Crystals that contain iron and their maximum atomic spin moment, formation energy and mean nearest-neighbour distance

For 14 crystals that contain iron, maximum atomic spin moment, formation energy and mean nearest-neighbour distance were calculated with the unnamed plane-wave code at the PBE level, and the results are collected below. Mean atomic masses were taken from the formulas, not from the calculations.

\begin{tabular}{lrrrr}
\hline
crystal & max. spin moment of an atom (μB) & mean atomic mass (u) & formation energy (eV/atom) & mean nearest-neighbour distance (Å) \\
\hline
Ba4FeNiO8 (Pc) & 2.446 & 57 & -2.0221 & 2.040 \\
Mn3Fe3O8 (R-3m) & 3.687 & 33 & -1.2942 & 1.984 \\
GeFe2O4 (spinel) & 3.412 & 35 & -1.2305 & 1.897 \\
FeCo3Si3Ge (R3) & 0.497 & 49 & -0.4486 & 2.321 \\
FeCoB2 (I-4m2) & 1.578 & 34 & -0.3769 & 1.956 \\
MnFeNi5Pt (Pmm2) & 3.362 & 75 & -0.1461 & 2.490 \\
FeHSe2 (P-1) & 1.075 & 54 & -0.0383 & 2.078 \\
FeCoPd2 (P4/mmm) & 3.094 & 82 & -0.0167 & 2.677 \\
Fe3Co2Ni (P4/mmm) & 2.824 & 57 & -0.0136 & 2.461 \\
FeCoNiPd (P4mm) & 2.784 & 70 & 0.0087 & 2.479 \\
Fe2Co2Ni (I4mm) & 2.565 & 58 & 0.0149 & 2.473 \\
Fe2CoPd (Amm2) & 2.903 & 69 & 0.0228 & 2.511 \\
Fe2Co2Au3Pt (P4mm) & 3.025 & 127 & 0.0269 & 2.592 \\
FeMo (P4/mmm) & 2.593 & 76 & 0.1562 & 2.541 \\
\hline
\end{tabular}

Among these crystals, Mn3Fe3O8 has the largest maximum atomic spin moment (3.687 μB) and FeCo3Si3Ge the smallest (0.497 μB). Across these crystals, maximum atomic spin moment does not follow mean atomic mass in any obvious way.